Below are change in volume per atom and distance to the site's neighbours for 16 point defects in crystals that contain tantalum. All numbers come from r2SCAN+rVV10 calculations run in the unnamed code.

```json
[
  {"crystal": "YTaO4", "crystal structure": "C2/c", "defect": "Zr-doped, cell of 24 atoms", "change in volume (%)": -2.43, "mean distance to neighbours (Å)": 2.24},
  {"crystal": "Ta", "crystal structure": "bcc", "defect": "Cr-doped, cell of 32 atoms", "change in volume (%)": -1.10, "mean distance to neighbours (Å)": 2.75},
  {"crystal": "TaV2", "crystal structure": "cubic Laves", "defect": "Mn-doped, cell of 24 atoms", "change in volume (%)": -0.86, "mean distance to neighbours (Å)": 2.96},
  {"crystal": "Ta2O5", "crystal structure": "Pmmn", "defect": "12.5% Pt", "change in volume (%)": -0.80, "mean distance to neighbours (Å)": 1.96},
  {"crystal": "ScTaO4", "crystal structure": "P2/c", "defect": "25% Ir", "change in volume (%)": -0.59, "mean distance to neighbours (Å)": 1.97},
  {"crystal": "ZrTa2C3", "crystal structure": "P-3m1", "defect": "Sc-doped, cell of 24 atoms", "change in volume (%)": -0.46, "mean distance to neighbours (Å)": 2.32},
  {"crystal": "TaAs", "crystal structure": "I4_1md", "defect": "Si-doped, cell of 36 atoms", "change in volume (%)": -0.25, "mean distance to neighbours (Å)": 2.59},
  {"crystal": "HfTa4C5", "crystal structure": "R-3m", "defect": "5% N", "change in volume (%)": -0.13, "mean distance to neighbours (Å)": 2.30},
  {"crystal": "Ta2W3Si8Ge2", "crystal structure": "Fmm2", "defect": "25% Ga", "change in volume (%)": 0.08, "mean distance to neighbours (Å)": 2.67},
  {"crystal": "TaWN2", "crystal structure": "Pmm2", "defect": "4.17% C", "change in volume (%)": 0.09, "mean distance to neighbours (Å)": 2.19},
  {"crystal": "TaAl5Rh4", "crystal structure": "P4/mmm", "defect": "Ge-doped, cell of 40 atoms", "change in volume (%)": 0.24, "mean distance to neighbours (Å)": 2.55},
  {"crystal": "TaS2", "crystal structure": "P6_3/mmc", "defect": "Cl-doped, cell of 24 atoms", "change in volume (%)": 0.32, "mean distance to neighbours (Å)": 2.59},
  {"crystal": "Ta4NbC4", "crystal structure": "I4/m", "defect": "B-doped, cell of 36 atoms", "change in volume (%)": 0.57, "mean distance to neighbours (Å)": 2.23},
  {"crystal": "TaMoS4", "crystal structure": "P-6m2", "defect": "8.33% Sb", "change in volume (%)": 0.80, "mean distance to neighbours (Å)": 2.56},
  {"crystal": "TaW3Se4S4", "crystal structure": "P3m1", "defect": "Sc-doped, cell of 36 atoms", "change in volume (%)": 1.68, "mean distance to neighbours (Å)": 2.62},
  {"crystal": "TaNO", "crystal structure": "P2_1/c", "defect": "12.5% P", "change in volume (%)": 5.45, "mean distance to neighbours (Å)": 2.35}
]
```

At 5.45 %, the change in volume per atom of TaNO with 12.5% P is the largest in the set, while Zr-doped YTaO4 sits at the bottom with −2.43 %. Within this set, the distance to the site's neighbours cannot be read off from the change in volume per atom.